Below are volume per atom and density for 13 crystals of space group Pm that contain carbon. All values come from PBE calculations run in GPAW. The densities here are likely slightly too low, since PBE usually overestimates volumes a little.

```
crystal,volume per atom (Å³),density (g/cm³)
Si5Sn2C,20.724,3.905
Ge2Sn5C,27.729,5.620
GePb3C2,23.300,8.531
Si3Ge4C,19.284,4.163
Si3GeC2,13.595,3.683
Si6SnC,18.850,3.295
Si3Sn2C3,17.305,4.291
GeSn3C4,15.896,6.226
Si5Ge2SnC4,15.416,4.061
Hf4W2C3N3,11.551,13.893
Si14GeC,19.193,2.584
Si5SnC6,11.422,4.013
Si7SnC8,11.210,3.809
```

At 27.729 Å³, the volume per atom of Ge2Sn5C is the largest in the table. At 11.210 Å³, that of Si7SnC8 is the smallest. The table shows no clear relation between volume per atom and density. Density equals mean atomic mass over volume per atom. In units of u and Å³, the factor 1.6605 converts the ratio to g/cm³. Hf4W2C3N3 and Si5SnC6 nearly match in volume per atom (11.551 Å³ and 11.422 Å³), whereas their densities stand clearly apart at 13.893 g/cm³ and 4.013 g/cm³.